The table below holds the degree of spin polarisation near the Fermi level, maximum atomic spin moment, formation energy and density of states near the Fermi level of 6 crystals of space group Immm. All values were calculated with PBE in SIESTA.

| crystal | degree of spin polarisation (%) | max. spin moment of an atom (μB) | formation energy (eV/atom) | DOS within 0.2 eV of the Fermi level (states/eV per atom) |
|---|---|---|---|---|
| Fe2CoPt | 71.1 | 2.83 | -0.07 | 0.965 |
| Hf2TiSe6 | 66.8 | 0.70 | -0.89 | 0.541 |
| Hf2TiS6 | 59.4 | 0.34 | -1.20 | 0.449 |
| Ca2Ni3O5 | 30.4 | 1.29 | -1.60 | 0.419 |
| Sr2MnO3 | 15.1 | 3.32 | -2.49 | 0.139 |
| Cs2TiAsP | 7.1 | 0.94 | -0.32 | 0.387 |

At the extremes of density of states near the Fermi level stand Fe2CoPt with 0.965 states/eV per atom and Sr2MnO3 with 0.139 states/eV per atom. On the whole, the density of states near the Fermi level rises with the degree of spin polarisation near the Fermi level, though not in every case. An exception is Sr2MnO3: its degree of spin polarisation near the Fermi level is higher than that of Cs2TiAsP (15.1 % against 7.1 %), yet its density of states near the Fermi level is lower (0.139 states/eV per atom against 0.387 states/eV per atom).